Crystals of two elements and their calculated minimum optical phonon frequency, maximum zone-centre phonon frequency without LO shift and mean nearest-neighbour distance

GPAW calculations at the PW91 level were carried out for 10 crystals of two elements, and the resulting minimum optical phonon frequency, maximum zone-centre phonon frequency without LO shift and mean nearest-neighbour distance are tabulated below.

```
crystal	structure	min. optical phonon at Γ (cm⁻¹)	max. phonon at Γ, no LO shift (cm⁻¹)	mean nearest-neighbour distance (Å)
WO3	P4/nmm	-182	1012.0	1.83
SnO2	P4_2/nmc	-51	686.9	2.04
HfO2	P4_2/nmc	28	654.4	2.08
CsK3	Fm-3m	46	63.2	4.73
K3Ba	Fm-3m	56	79.1	4.51
CoF2	rutile	104	464.8	2.02
BaF2	fluorite	171	236.2	2.71
Al2Pt	antifluorite	228	284.9	2.58
Si3N4	I-43d	277	911.1	1.76
AlH3	R-3c	312	2000.1	1.72
```

Where the mean nearest-neighbour distance is larger, the maximum zone-centre phonon frequency without LO shift is, as a rule, lower. This tendency is not followed by WO3 and Si3N4. Although WO3 has the larger mean nearest-neighbour distance (1.83 Å against 1.76 Å), its maximum zone-centre phonon frequency without LO shift is higher (1012.0 cm⁻¹ against 911.1 cm⁻¹).

Imaginary phonon frequencies are listed in the table as negative numbers. Where one appears, the structure is taken to be unstable in the form given.